### Data set on crystals of space group C2/m, with Young's modulus, density and maximum zone-centre phonon frequency without LO shift

The table lists Young's modulus, density and maximum zone-centre phonon frequency without LO shift for 7 crystals of space group C2/m, all calculated with SevenNet-0 in SevenNet.

| crystal | Young's modulus (GPa) | density (g/cm³) | max. phonon at Γ, no LO shift (cm⁻¹) |
|---|---|---|---|
| ZrTa2Ga9 | 64.33 | 9.00 | 238 |
| Sc8P3I3 | 60.59 | 4.09 | 310 |
| Al3CoIr2 | 85.77 | 11.04 | 370 |
| Li3ZnCo2O6 | 82.23 | 4.76 | 444 |
| Sc6AlInN8 | 284.11 | 4.80 | 613 |
| HfNbIr2O8 | 170.92 | 9.16 | 674 |
| Sr2ZrSnO6 | 187.54 | 5.67 | 734 |

In most pairs of crystals, the one with the higher Young's modulus also had the higher maximum zone-centre phonon frequency without LO shift. ZrTa2Ga9 and Sc8P3I3 did not fit the tendency. ZrTa2Ga9 had the higher Young's modulus, 64.33 GPa against 60.59 GPa, and still the lower maximum zone-centre phonon frequency without LO shift, 238 cm⁻¹ against 310 cm⁻¹. In Young's modulus, the table spanned 60.59 GPa (Sc8P3I3) to 284.11 GPa (Sc6AlInN8).